**Ionisation energy, surface energy, minimum direct gap and electron affinity for a set of films that contain barium**

Below are the ionisation energy, surface energy, minimum direct gap and electron affinity of 8 films that contain barium. The values are results of r2SCAN calculations carried out with GPAW 26.7.0.

```
crystal,crystal structure,film,ionisation energy (eV),surface energy (J/m²),minimum direct gap (eV),electron affinity (eV)
BaNa2S2(11-20),P-3m1,13.6 Å,4.544,0.574,3.04,1.536
Ba2PCl(11-20),R-3m,4.6 Å,3.029,0.532,1.67,1.363
BaCd2P2(10-11),P-3m1,3.4 Å,3.969,0.507,1.56,2.411
Ba2S3(110),I4_1md,8.3 Å,4.572,0.458,2.43,2.140
Ba2TlPCl2(11-20),P-6m2,6.6 Å,2.715,0.441,0.30,2.426
BaH2(100),Pnma,16.6 Å,4.998,0.428,3.51,1.772
BaBr2(001),Pnma,19.7 Å,6.513,0.253,4.92,1.609
BaSnS2(010),P2_1/c,6.2 Å,4.105,0.239,2.51,1.623
```

The minimum direct gap is largest for BaBr2(001) (4.92 eV) and smallest for Ba2TlPCl2(11-20) (0.30 eV). For most crystals in the table, a higher ionisation energy corresponds to a larger minimum direct gap. This does not hold for BaCd2P2(10-11) and Ba2PCl(11-20): BaCd2P2(10-11) has the higher ionisation energy of the two, 3.969 eV compared with 3.029 eV, while its minimum direct gap of 1.56 eV is smaller than the 1.67 eV of Ba2PCl(11-20).